# Summary of calculated volumes per atom in crystals of space group Pm-3m that contain arsenic

We calculated the volumes per atom of 12 crystals of space group Pm-3m that contain arsenic with PBE, using the unnamed code, and collect the results here. The column with the mean atomic mass needs no calculation, since it follows from the formula.

| crystal | volume per atom (Å³) | mean atomic mass (u) |
|---|---|---|
| Ca3AsP | 30.4 | 45 |
| La3Al4As | 30.0 | 75 |
| ScAs3Te | 28.3 | 79 |
| La3ScAs4 | 27.8 | 95 |
| Sn5As3 | 26.0 | 102 |
| Mg3PbAs | 26.0 | 71 |
| As5Te3 | 24.8 | 95 |
| Ga2As3 | 24.4 | 73 |
| Lu3AlAs4 | 22.5 | 106 |
| Nb3As2 | 21.5 | 86 |
| NbBe3As | 14.4 | 39 |
| Ga4AsN3 | 12.6 | 49 |

The volume per atom is largest for Ca3AsP, with 30.4 Å³, and smallest for Ga4AsN3, with 12.6 Å³. Knowing the volume per atom of a crystal here tells you little about its mean atomic mass. A similar volume per atom does not mean a similar mean atomic mass. For Ca3AsP and La3Al4As the volume per atom is 30.4 Å³ and 30.0 Å³, but the mean atomic mass is 45 u and 75 u.